## Crystals that contain phosphorus: density, volume per atom and band gap

Below are the density, volume per atom and band gap for 8 crystals that contain phosphorus, calculated with PBEsol+D3(BJ) as implemented in GPAW 26.7.0. The mean atomic mass is included for reference and follows from the formula, not from any calculation.

| crystal | density (g/cm³) | volume per atom (Å³) | band gap (eV) | mean atomic mass (u) |
|---|---|---|---|---|
| AlGa2B3P3N3 (P-62m) | 3.3 | 13.99 | 0.00 | 27.8 |
| Mg2SiGeP4 (I-4) | 2.7 | 20.79 | 1.20 | 34.2 |
| Mg2PBr (R3m) | 2.6 | 25.72 | 0.37 | 39.9 |
| GaP (wurtzite) | 4.2 | 20.12 | 1.34 | 50.3 |
| AlGa3AsP3 (Cm) | 4.1 | 20.65 | 1.37 | 50.5 |
| AlGaIn2P4 (P-42m) | 4.2 | 22.21 | 1.26 | 56.3 |
| GaIn2AsP2 (P3m1) | 5.1 | 23.88 | 0.17 | 72.7 |
| InP (wurtzite) | 4.9 | 24.62 | 0.80 | 72.9 |

Crystals with a higher density tend to have a higher mean atomic mass as well, though the trend is not strict. The trend breaks for AlGa2B3P3N3 relative to Mg2PBr, where a higher density (3.3 g/cm³ rather than 2.6 g/cm³) comes with a mean atomic mass that is lower, namely 27.8 u rather than 39.9 u. Even with heavier atoms, Mg2PBr is less dense than AlGa2B3P3N3, because the atoms in Mg2PBr take up more room (25.72 Å³ per atom against 13.99 Å³). Density is mean atomic mass divided by volume per atom, so the volume difference is what decides it. Of all the entries, GaIn2AsP2 shows the highest density (5.1 g/cm³) and Mg2PBr the lowest (2.6 g/cm³). Averaged over the 3 entries that contain indium, the density is 4.7 g/cm³, while the remaining crystals average 3.4 g/cm³. Keep in mind that this kind of calculation says nothing about whether every one of these crystals can be made. Some are known only on paper.